We calculated the volume per atom and density of 20 crystals of space group P-4m2 with r2SCAN, using the unnamed plane-wave code. The results are collected in the table.

```
crystal           volume per atom (Å³)  density (g/cm³)
MnCdTe2                         33.581            5.224
LuYNi2Sb2                       20.626            8.383
Au8GePb3                        21.159           14.845
Ca2MgGe2Pb                      27.945            4.525
Hg2TeSe                         32.479            7.768
GeC3                             8.593            5.250
AgInTe2                         34.039            5.828
Ga6BiSb5                        29.344            5.829
Sc2Co3Ru3C2                     12.141            8.124
ScAlN2                          12.360            3.357
Gd2O3                           16.307            7.383
GeSiC2                          11.096            4.667
ScNbO4                          10.561            5.290
ZnHgTeS                         27.031            6.537
Ni2PtSi3                        13.613            8.065
Ba3Ca3GaBiO2                    27.090            5.167
Lu2O3                           14.638            9.028
Ba2Sr2HfTi2NbO12                13.162            6.365
ZnCuS2                          18.387            4.359
Al2GaTlSb4                      31.094            5.441
```

- The density was highest for Au8GePb3 (14.845 g/cm³) and lowest for ScAlN2 (3.357 g/cm³).
- Across the table, the volume per atom gave no clear indication of the density.
- Mean atomic mass in u, divided by volume per atom in Å³ and multiplied by 1.6605, gives the density in g/cm³.
- The volume per atom hardly separated Sc2Co3Ru3C2 (12.141 Å³) from ScAlN2 (12.360 Å³). The density did: 8.124 g/cm³ for Sc2Co3Ru3C2, 3.357 g/cm³ for ScAlN2.